I ran PBE+rVV10L calculations in VASP on 8 crystals that contain platinum to get their density and volume per atom. The table gives the results. The mean atomic mass is not a result of the calculations. It follows directly from the formula.

```
crystal             density (g/cm³)  volume per atom (Å³)  mean atomic mass (u)
NiCu6Pt (P4/mmm)               10.8                12.165                  79.4
ScPt (CsCl type)               11.2                17.839                 120.0
PtTeO (P3m1)                   11.3                16.586                 112.9
AlPt (CsCl type)               12.6                14.642                 111.0
FePt (P4/mmm)                  15.0                13.845                 125.5
InPt3 (Cu3Au type)             17.7                16.397                 175.0
GaPt3 (Cu3Au type)             18.0                15.145                 163.7
ZnPt3 (Cu3Au type)             18.0                15.000                 162.7
```

As a rule, a higher mean atomic mass goes with a higher density in this table. Compare ScPt with AlPt: the first has the higher mean atomic mass (120.0 u against 111.0 u) and still the lower density (11.2 g/cm³ against 12.6 g/cm³). ScPt has the heavier atoms of the two and is still less dense than AlPt. The reason is that its atoms take up more room: 17.839 Å³ per atom against 14.642 Å³.